# Crystals that contain lead, calculated band gap, density and mean nearest-neighbour distance

Band gap, density and mean nearest-neighbour distance were calculated for 8 crystals that contain lead with rev-vdW-DF2 in VASP and are collected below.

```
crystal         structure  band gap (eV)  density (g/cm³)  mean nearest-neighbour distance (Å)
SiPbSbP               R3m           0.43            5.025                                 2.45
SnPbI6                 R3           0.55            5.455                                 2.96
PbSe          zinc blende           0.50            5.923                                 2.96
Mg2Pb2Te2SeS         P4mm           0.00            6.168                                 2.84
CdPb5S6              Cmm2           0.23            7.079                                 2.80
Ge3Sn3Pb5C5          P3m1           0.00            7.776                                 2.39
GePb3C6               R3m           0.00            8.659                                 1.91
GePb4C3               R3m           0.00            8.821                                 2.37
```

Where the density is higher, the band gap is mostly smaller. Counterexample: density of SnPbI6 is higher than that of SiPbSbP (5.455 g/cm³, 5.025 g/cm³), yet the band gap of SnPbI6 is larger (0.55 eV, 0.43 eV). Averaged over the 3 crystals that contain germanium, the band gap is 0.00 eV. Over the rest it is 0.34 eV. The results do not establish that all these crystals can be prepared. Several may exist only on paper.